# Computed values of electron affinity, ionisation energy and minimum direct gap for films that contain germanium

VASP calculations with LAK provided the electron affinity, ionisation energy and minimum direct gap of the 7 films that contain germanium in the table. Structural relaxation preceded these calculations and was performed with LDA.

\begin{tabular}{lrrrrr}
\hline
crystal & crystal structure & film & electron affinity (eV) & ionisation energy (eV) & minimum direct gap (eV) \\
\hline
Ge2Pb5Se7(110) & – & 15 Å, Ge at the surface & 4.95 & 5.12 & 0.37 \\
Zn2Ge2BiAs3(110) & – & 8 Å, Bi at the surface & 4.15 & 4.45 & 0.80 \\
ZnGeAs2(110) & – & 8 Å, As at the surface & 4.52 & 5.15 & 1.17 \\
Ge3Se2O4(101) & – & 7 Å, Se at the surface & 4.33 & 5.49 & 1.27 \\
Ge3S2O4(101) & – & 7 Å, S at the surface & 4.88 & 6.59 & 1.71 \\
GeO2(101) & – & 7 Å, O at the surface & 6.00 & 7.92 & 1.92 \\
Cs2GeCl6(111) & Fm-3m & 17.1 Å & 4.10 & 6.95 & 2.86 \\
\hline
\end{tabular}

In general, the ionisation energy is higher where the minimum direct gap is larger. Zn2Ge2BiAs3(110) departs from this tendency: its minimum direct gap is larger than that of Ge2Pb5Se7(110) (0.80 eV against 0.37 eV), yet its ionisation energy is lower (4.45 eV against 5.12 eV). Cs2GeCl6(111) has the largest minimum direct gap in the table, 2.86 eV. The smallest value, 0.37 eV, belongs to Ge2Pb5Se7(110).